# Crystals that contain nickel, computed volume per atom, formation energy and density

Calculated volume per atom, formation energy and density for 11 crystals that contain nickel follow. Method: PBEsol, program: VASP.

```
crystal      structure  volume per atom (Å³)  formation energy (eV/atom)  density (g/cm³)
BaLaNi2S6        Fm-3m                18.531                       −1.02             5.25
Hf2Ni3Si4         Cmce                13.155                       −0.84             9.05
CaHfNi4Si4        C2/m                13.962                       −0.75             6.73
InNiBr3           Pnma                24.622                       −0.58             5.57
LuNi2Sn        Heusler                15.713                       −0.54            10.86
Ni3PdGe4            Pm                13.822                       −0.39             8.61
Nb2NiRuSi2        R-3m                16.053                       −0.15             6.93
NiAg10PdSn4       Fmm2                17.410                       −0.07            10.24
FeNi6Pt         P4/mmm                11.137                       −0.06            11.24
InNiSi            I4mm                15.658                       −0.03             7.13
NiRu2         P6_3/mmc                12.512                        0.09            11.54
```

In most pairs of crystals, the one with the higher density has the smaller volume per atom. An exception: NiAg10PdSn4 has a higher density than CaHfNi4Si4 (10.24 g/cm³, 6.73 g/cm³), while its volume per atom of 17.410 Å³ is larger than the 13.962 Å³ of CaHfNi4Si4. Despite more volume per atom, NiAg10PdSn4 is denser than CaHfNi4Si4. Its atoms are heavier on average, 107.4 u against 56.6 u. With density equal to mean atomic mass over volume per atom, that explains the difference.